This table covers 7 crystals with the cubic Laves structure. It shows the density of states near the Fermi level and mean nearest-neighbour distance of each. The values were computed with r2SCAN+SOC, using the unnamed plane-wave code.

| crystal | DOS within 0.2 eV of the Fermi level (states/eV per atom) | mean nearest-neighbour distance (Å) |
|---|---|---|
| TaV2 | 1.20 | 2.653 |
| ZrV2 | 2.03 | 2.740 |
| YRh2 | 0.54 | 2.804 |
| LaRh2 | 0.47 | 2.861 |
| SrPd2 | 0.36 | 2.937 |
| SrAl2 | 0.45 | 3.090 |
| BaAl2 | 0.52 | 3.182 |

Of all crystals here, BaAl2 has the largest mean nearest-neighbour distance. Its value is 3.182 Å. The smallest mean nearest-neighbour distance is that of TaV2, at 2.653 Å. The density of states near the Fermi level mostly falls as the mean nearest-neighbour distance grows. A few crystals may break this pattern. BaAl2 and SrPd2 go against this tendency. BaAl2 has the larger mean nearest-neighbour distance, 3.182 Å against 2.937 Å. Yet its density of states near the Fermi level is higher, 0.52 states/eV per atom against 0.36 states/eV per atom.